**Electron affinity, band gap and surface energy calculated for films that contain sulfur**

For each of 14 films that contain sulfur, the following table gives the electron affinity, band gap and surface energy as calculated with PBEsol in GPAW.

```
crystal               crystal structure    film  electron affinity (eV)  band gap (eV)  surface energy (J/m²)
RbSO2F(001)                      P2_1/m  20.4 Å                     2.3           4.01                    0.1
Hg5Te4S(100)                       Imm2   6.8 Å                     4.2           0.81                    0.2
Cd3Hg3TeSe2S3(10-10)               P31m  19.3 Å                     5.0           0.44                    0.2
InCuSeS(11-20)                     P3m1   4.0 Å                     4.0           1.07                    0.3
ZnCd2Te2S(11-20)                   P3m1   6.5 Å                     3.8           1.58                    0.3
Sn7Se5S2(110)                      C2/m   8.1 Å                     4.2           0.62                    0.3
LiInS2(11-20)                       R3m   7.5 Å                     3.9           2.48                    0.4
CdS(11-20)                     wurtzite  12.4 Å                     4.5           1.61                    0.4
MgZnSeS(11-20)                     P3m1   4.0 Å                     3.2           3.25                    0.4
MgZn3SeS3(010)                       Cm   7.8 Å                     3.5           2.62                    0.4
Mg3TeSeS(100)                      Imm2   8.5 Å                     3.4           2.15                    0.4
Sn2S3(010)                         Pnma   5.7 Å                     4.3           1.56                    0.5
SrSO3(010)                       P2_1/m   7.9 Å                     1.8           3.97                    0.6
BaZnSO(100)                        Cmcm   7.8 Å                     2.6           1.98                    0.8
```

With 4.01 eV, RbSO2F(001) shows the largest band gap in the table, while the smallest band gap, 0.44 eV, belongs to Cd3Hg3TeSe2S3(10-10). In most cases, a larger band gap goes together with a smaller electron affinity.

An exception is CdS(11-20): its band gap (1.61 eV) is larger than that of InCuSeS(11-20) (1.07 eV), yet its electron affinity, 4.5 eV, is larger than that of InCuSeS(11-20) (4.0 eV). MgZn3SeS3(010) and BaZnSO(100) provide a further exception: with 2.62 eV, the band gap of MgZn3SeS3(010) is larger than the 1.98 eV of BaZnSO(100), while the electron affinity of MgZn3SeS3(010), at 3.5 eV, is larger than that of BaZnSO(100) (2.6 eV). Splitting the table into the 3 crystals that contain oxygen and the rest gives mean values of band gap of 3.32 eV and 1.65 eV, respectively.